## Lattice parameter a and c-axis product of resistivity and mean free path of crystals of space group P6/mmm

The values in the following table are lattice parameter a and c-axis product of resistivity and mean free path for 12 crystals of space group P6/mmm, all computed with r2SCAN in VASP.

| crystal | a (Å) | c-axis product of resistivity and mean free path (×10⁻¹⁶ Ω m²) |
|---|---|---|
| SrGa2 | 4.3156 | 38.5 |
| SrSi2 | 4.0869 | 30.8 |
| LaPd2 | 4.5187 | 29.2 |
| LaRu2 | 4.1555 | 25.4 |
| YGa2 | 4.1730 | 18.7 |
| ZrP2 | 4.0810 | 10.9 |
| ZrC2 | 3.2242 | 9.7 |
| AlP2 | 4.0605 | 8.6 |
| AlB2 | 2.9940 | 6.8 |
| NbB2 | 3.1139 | 5.9 |
| MoB2 | 3.0191 | 4.6 |
| TaC2 | 3.2454 | 4.4 |

Of all entries, SrGa2 shows the largest c-axis product of resistivity and mean free path (38.5 ×10⁻¹⁶ Ω m²) and TaC2 the smallest (4.4 ×10⁻¹⁶ Ω m²). In most pairs of crystals, the one with the larger c-axis product of resistivity and mean free path also has the larger lattice parameter a. For AlB2 and TaC2 the order is different: AlB2 has the larger c-axis product of resistivity and mean free path (6.8 ×10⁻¹⁶ Ω m² versus 4.4 ×10⁻¹⁶ Ω m²), while its lattice parameter a (2.9940 Å) is smaller than that of TaC2 (3.2454 Å). A further exception is SrSi2 compared with YGa2. Although SrSi2 has a larger c-axis product of resistivity and mean free path (30.8 ×10⁻¹⁶ Ω m² versus 18.7 ×10⁻¹⁶ Ω m²), its lattice parameter a of 4.0869 Å is smaller than the 4.1730 Å found for YGa2. Among the 3 crystals that contain boron, the mean c-axis product of resistivity and mean free path is 5.8 ×10⁻¹⁶ Ω m², compared with 19.6 ×10⁻¹⁶ Ω m² for the remaining ones.